Using the unnamed code with PBE+D3(BJ), the distance to the site's neighbours, substitution energy and change in volume per atom were calculated for each of 12 point defects in crystals that contain selenium, and the table records the results.

```json
[
  {"crystal": "LuNbSe4", "crystal structure": "P-6m2", "defect": "Mo-doped, −1% biaxial strain in the (0001) plane, cell of 24 atoms", "mean distance to neighbours (Å)": 2.571, "substitution energy (eV)": 0.7, "change in volume (%)": -0.463},
  {"crystal": "TiSnSeS3", "crystal structure": "P3m1", "defect": "N-doped, +1.6% biaxial strain in the (0001) plane, cell of 24 atoms", "mean distance to neighbours (Å)": 2.167, "substitution energy (eV)": 2.8, "change in volume (%)": -2.907},
  {"crystal": "Pd2Te2SeS", "crystal structure": "P3m1", "defect": "N-doped, cell of 36 atoms", "mean distance to neighbours (Å)": 2.216, "substitution energy (eV)": 3.7, "change in volume (%)": -1.804},
  {"crystal": "ZrHfSe2S2", "crystal structure": "P3m1", "defect": "As-doped, cell of 24 atoms", "mean distance to neighbours (Å)": 2.651, "substitution energy (eV)": 2.6, "change in volume (%)": -0.897},
  {"crystal": "Hf2Te2SeS", "crystal structure": "Cm", "defect": "I-doped, cell of 24 atoms", "mean distance to neighbours (Å)": 2.936, "substitution energy (eV)": 0.9, "change in volume (%)": 1.697},
  {"crystal": "In4Se3S", "crystal structure": "P3m1", "defect": "As-doped, cell of 32 atoms", "mean distance to neighbours (Å)": 2.599, "substitution energy (eV)": 1.6, "change in volume (%)": -0.709},
  {"crystal": "TaSe2", "crystal structure": "P6_3/mmc", "defect": "V-doped, cell of 24 atoms", "mean distance to neighbours (Å)": 2.540, "substitution energy (eV)": 0.4, "change in volume (%)": -1.041},
  {"crystal": "ZrHf2Te3Se3", "crystal structure": "P3m1", "defect": "Sn-doped, cell of 36 atoms", "mean distance to neighbours (Å)": 2.848, "substitution energy (eV)": 2.9, "change in volume (%)": 1.720},
  {"crystal": "Hf2Se3S", "crystal structure": "P3m1", "defect": "I-doped, cell of 24 atoms", "mean distance to neighbours (Å)": 2.940, "substitution energy (eV)": 0.8, "change in volume (%)": 2.902},
  {"crystal": "Mo4TeSe4S3", "crystal structure": "Cm", "defect": "Sb-doped, cell of 24 atoms", "mean distance to neighbours (Å)": 2.760, "substitution energy (eV)": 1.9, "change in volume (%)": 0.975},
  {"crystal": "ZrTiSe2S2", "crystal structure": "P3m1", "defect": "P-doped, cell of 36 atoms", "mean distance to neighbours (Å)": 2.575, "substitution energy (eV)": 2.4, "change in volume (%)": -1.269},
  {"crystal": "Mo3TeSeS4", "crystal structure": "Cm", "defect": "Br-doped, cell of 45 atoms", "mean distance to neighbours (Å)": 2.570, "substitution energy (eV)": 1.7, "change in volume (%)": 0.849}
]
```

Crystals with a larger change in volume per atom mostly had a larger distance to the site's neighbours as well, though the tendency was not strict. Comparing Br-doped Mo3TeSeS4 with As-doped ZrHfSe2S2 gave a counterexample. The change in volume per atom of Br-doped Mo3TeSeS4, 0.849 %, was larger than that of As-doped ZrHfSe2S2, -0.897 %, whereas its distance to the site's neighbours, 2.570 Å, was smaller than the 2.651 Å found for As-doped ZrHfSe2S2. The 4 crystals that contain hafnium had a mean distance to the site's neighbours of 2.844 Å, against 2.500 Å for the rest. In this set, the distance to the site's neighbours ranged from 2.167 Å for N-doped TiSnSeS3 to 2.940 Å for I-doped Hf2Se3S.